All of the numbers in the following table come from calculations with PBE, run in VASP 6.6.1. They give the surface energy, work function, band gap and mean nearest-neighbour distance of 10 films with (11-20) faces.

```
crystal,crystal structure,film,surface energy (J/m²),work function (eV),band gap (eV),mean nearest-neighbour distance (Å)
AlInBi2(11-20),R-3m,6.4 Å,0.408,4.039,0.00,2.9313
MnTe(11-20),NiAs type,8.4 Å,0.425,4.619,0.00,2.7675
Al2BiAs(11-20),R3m,6.4 Å,0.462,4.728,0.00,2.5531
CoPdSeO(11-20),R3m,6.3 Å,0.513,4.967,0.00,1.9872
CrSb(11-20),NiAs type,6.0 Å,1.086,4.455,0.00,2.6939
Zr2Co2SbP(11-20),R3m,6.3 Å,1.748,3.867,0.00,2.4267
FeNi(11-20),R-3m,8.8 Å,2.189,4.295,0.00,2.4429
TaNbC2(11-20),P-6m2,7.4 Å,2.280,4.097,0.00,2.0865
TaNbCN(11-20),P3m1,7.5 Å,2.696,4.190,0.00,2.1400
TaNbC(11-20),P3m1,6.3 Å,3.303,3.493,0.00,2.1173
```

As a rule of thumb for this table, a higher surface energy mostly comes with a smaller mean nearest-neighbour distance, even if not every pair of crystals follows it. We should not expect the rule to hold for every pair. For FeNi(11-20) and CoPdSeO(11-20), the surface energy values are 2.189 J/m² and 0.513 J/m², so FeNi(11-20) has the higher one, but the mean nearest-neighbour distance values are 2.4429 Å and 1.9872 Å, and the mean nearest-neighbour distance of FeNi(11-20) is larger. If we sort the table by surface energy, TaNbC(11-20) comes out on top with 3.303 J/m², and AlInBi2(11-20) sits at the bottom with 0.408 J/m².